For each of 14 lead-doped crystals, the table gives substitution energy, gap between filled and empty levels and distance to the site's neighbours. Values are results of HSE06 calculations carried out with the unnamed code.

| crystal | crystal structure | defect | substitution energy (eV) | gap between filled and empty levels (eV) | mean distance to neighbours (Å) |
|---|---|---|---|---|---|
| SiO2 | P3_221 | Pb-doped, cell of 27 atoms | 7.96 | 4.46 | 2.01 |
| Ba2SnO4 | I4/mmm | Pb-doped, cell of 35 atoms | 2.89 | 3.86 | 2.15 |
| Sr4SnO6 | R-3c | Pb-doped, cell of 44 atoms | 2.84 | 4.19 | 2.18 |
| Ca2SnO4 | Pbam | Pb-doped, cell of 28 atoms | 2.72 | 3.84 | 2.18 |
| SrSc2O4 | Cmcm | Pb-doped, cell of 42 atoms | 8.24 | 0.95 | 2.32 |
| CaF2 | fluorite | Pb-doped, cell of 48 atoms | 5.30 | 7.50 | 2.50 |
| ZnSnAs2 | I-42d | Pb-doped, cell of 32 atoms | 0.66 | 0.51 | 2.69 |
| TaAs | I4_1md | Pb-doped, cell of 36 atoms | 3.60 | 0.00 | 2.74 |
| Cu2ZnSnS4 | I-4 | Pb-doped, cell of 32 atoms | 2.02 | 1.07 | 2.76 |
| HgS | zinc blende | Pb-doped, cell of 32 atoms | -0.06 | 0.79 | 2.81 |
| Cu3AsS4 | Pmn2_1 | Pb-doped, cell of 32 atoms | 1.42 | 0.00 | 2.81 |
| ZnSe | wurtzite | Pb-doped, cell of 36 atoms | 1.75 | 1.59 | 2.87 |
| Zn2AlCuTe4 | I-42m | Pb-doped, cell of 40 atoms | 1.74 | 0.39 | 2.97 |
| Ag2SiTe3 | Cmc2_1 | Pb-doped, cell of 36 atoms | 0.95 | 0.00 | 3.16 |

The mean gap between filled and empty levels is 0.17 eV over the 3 crystals that contain arsenic and 2.60 eV over all other entries. The gap between filled and empty levels and the distance to the site's neighbours broadly move in opposite directions: a larger gap between filled and empty levels usually comes with a smaller distance to the site's neighbours. The tendency does not hold for Pb-doped ZnSe compared with Pb-doped ZnSnAs2. With a larger gap between filled and empty levels (1.59 eV, against 0.51 eV for Pb-doped ZnSnAs2), Pb-doped ZnSe has a larger distance to the site's neighbours, 2.87 Å against 2.69 Å.